### A survey of minimum direct gaps in crystals that contain sulfur

For 11 crystals that contain sulfur, we collect here the minimum direct gaps as calculated with PBE using FLEUR. We used crystal structures relaxed earlier with r2SCAN. Note on the columns: the mean atomic mass is derived from the formula, not from the calculations.

| crystal | structure | minimum direct gap (eV) | mean atomic mass (u) |
|---|---|---|---|
| Sc2BeP2S | P-6m2 | 1.1 | 32 |
| Na4SeS | P4/mmm | 2.3 | 34 |
| Li3SbS4 | I-43m | 1.9 | 34 |
| ZnAl2S4 | I-4 | 3.3 | 35 |
| MgCd2S3 | P6_3mc | 1.7 | 58 |
| CdS | zinc blende | 1.1 | 72 |
| Mg2Cd2Te2SeS | Pmm2 | 1.2 | 80 |
| CdBiS2Br | C2/m | 1.8 | 93 |
| PtS | P4_2/mmc | 0.5 | 114 |
| TlBiS2 | R-3m | 0.5 | 119 |
| Pb5Se3S2 | C2/m | 0.4 | 134 |

The largest minimum direct gap in the table belongs to ZnAl2S4 (3.3 eV), and the smallest to Pb5Se3S2 (0.4 eV). There is a general trend for the minimum direct gap to be smaller where the mean atomic mass is higher. Not every crystal follows this pattern. Compare CdBiS2Br and Sc2BeP2S, whose mean atomic mass values are 93 u and 32 u, respectively. Although the mean atomic mass of CdBiS2Br is higher, its minimum direct gap (1.8 eV) is larger than that of Sc2BeP2S (1.1 eV).